Elastic constant C13, density of states near the Fermi level and bulk modulus of crystals that contain selenium

Calculations with PBEsol in SIESTA 5.4.2 supplied the elastic constant C13, density of states near the Fermi level and bulk modulus shown for the 12 crystals that contain selenium in this table. The column of mean atomic masses is derived from the formulas and is independent of the calculations.

```
crystal,structure,C13 (GPa),DOS within 0.2 eV of the Fermi level (states/eV per atom),mean atomic mass (u),bulk modulus (GPa)
Cd2SnSe3,P-3m1,52,0.09,97,68
ZnCoSeO,P3m1,67,0.70,55,86
MgSnSe2,P4/mmm,18,0.08,75,59
ScSe,NiAs type,79,0.70,62,93
GaInSe2,P4/mmm,39,0.41,86,62
Cd2SeS,P4/mmm,44,0.11,84,79
Zn2SeS,P4/mmm,55,0.16,60,96
CoPdSeO,R3m,127,0.86,65,143
HfSe,NiAs type,94,0.29,129,143
CaCuSe2,P4/mmm,24,0.39,65,54
InCuSeS,P3m1,43,0.17,72,62
ZrSe,NiAs type,93,0.33,85,131
```

- On the whole, the elastic constant C13 follows the bulk modulus. Where the bulk modulus is higher, the elastic constant C13 is usually higher too.
- Not every pair follows it, however. For MgSnSe2 the bulk modulus is 59 GPa and for CaCuSe2 it is 54 GPa, so MgSnSe2 has the higher bulk modulus, but its elastic constant C13 of 18 GPa is lower than the 24 GPa found for CaCuSe2.
- Of the crystals in the table, CoPdSeO has the highest elastic constant C13, at 127 GPa, and MgSnSe2 has the lowest, at 18 GPa.